I ran PET-OMAD-S calculations in UPET for 9 crystals of space group Cm that contain nitrogen. The table gives their mean nearest-neighbour distance, maximum zone-centre phonon frequency without LO shift, minimum optical phonon frequency and formation energy.

| crystal | mean nearest-neighbour distance (Å) | max. phonon at Γ, no LO shift (cm⁻¹) | min. optical phonon at Γ (cm⁻¹) | formation energy (eV/atom) |
|---|---|---|---|---|
| Ga3In3Sb5N | 2.46 | 538 | 29.04 | -0.01 |
| Zr5HfC3N3 | 2.29 | 638 | 130.03 | -1.52 |
| Y2AlIn3N6 | 2.19 | 635 | -96.29 | -0.67 |
| Y3Al3In2N8 | 2.17 | 663 | 87.40 | -0.99 |
| WMo2N3 | 2.15 | 632 | 128.05 | -0.55 |
| Al3Ga3SbN5 | 1.96 | 752 | 75.32 | -0.56 |
| Al2B3P4N | 1.86 | 1948 | 44.91 | -0.19 |
| Ga4InBN6 | 1.83 | 940 | -308.54 | -0.43 |
| InB2N3 | 1.56 | 1221 | 154.95 | -0.71 |

Crystals with a larger mean nearest-neighbour distance mostly have a lower maximum zone-centre phonon frequency without LO shift. It is a tendency, not a strict rule. Zr5HfC3N3 is one case that doesn't fit. Its mean nearest-neighbour distance of 2.29 Å is larger than the 2.15 Å of WMo2N3. Its maximum zone-centre phonon frequency without LO shift of 638 cm⁻¹ is higher than the 632 cm⁻¹ of WMo2N3. In the phonon table, a negative frequency stands for an imaginary one. An imaginary frequency means that the structure is not stable in this form.